### Results for crystals that contain platinum (maximum atomic spin moments)

I calculated the maximum atomic spin moments of 6 crystals that contain platinum with BEEF-vdW, using VASP, and the values are collected in the table below. The atomic positions and cells were taken from a prior PBEsol relaxation. The column with the mean atomic mass is taken from the formula, not from the calculations.

| crystal | max. spin moment of an atom (μB) | mean atomic mass (u) |
|---|---|---|
| Ni2Pt12Ru (I4/m) | 0.679 | 170.6 |
| CoCu3Pt4O8 (R-3m) | 0.343 | 72.4 |
| MnAlPt (P6_3/mmc) | 3.275 | 92.3 |
| CoNi2Pt12 (I4/m) | 1.999 | 167.8 |
| Fe3Ni2Pt (Pmma) | 2.775 | 80.0 |
| Co3Pt2 (P-3m1) | 1.832 | 113.4 |

I can't find any clear relation between maximum atomic spin moment and mean atomic mass in this table. MnAlPt comes out on top in maximum atomic spin moment at 3.275 μB, while CoCu3Pt4O8 sits at the bottom with 0.343 μB.